### Table of lattice parameter a, density and band gap: crystals with the antifluorite structure

For 8 crystals with the antifluorite structure, the lattice parameter a, density and band gap were calculated with rSCAN using VASP 6.6.1, and the table gives the results. No calculation enters the mean atomic mass, which the formula alone fixes.

| crystal | a (Å) | density (g/cm³) | mean atomic mass (u) | band gap (eV) |
|---|---|---|---|---|
| Al2Au | 6.0061 | 7.7 | 84 | 0.000 |
| Al2Ru | 5.8239 | 5.2 | 52 | 0.000 |
| Na2Se | 6.7835 | 2.7 | 42 | 2.608 |
| Mg2Ge | 6.3617 | 3.1 | 40 | 0.399 |
| Al2Cu | 5.7284 | 4.2 | 39 | 0.000 |
| Na2S | 6.4922 | 1.9 | 26 | 3.081 |
| Mg2Si | 6.3214 | 2.0 | 26 | 0.420 |
| Be2C | 4.3131 | 2.5 | 10 | 1.534 |

Al2Au has the highest density, 7.7 g/cm³, while Na2S has the lowest, 1.9 g/cm³. Where the band gap is larger, the density is usually lower. The tendency fails for Na2Se and Mg2Si. Although Na2Se has the larger band gap, 2.608 eV against 0.420 eV, its density of 2.7 g/cm³ is higher than the 2.0 g/cm³ of Mg2Si. The 3 crystals that contain aluminium have a mean density of 5.7 g/cm³, the others one of 2.4 g/cm³.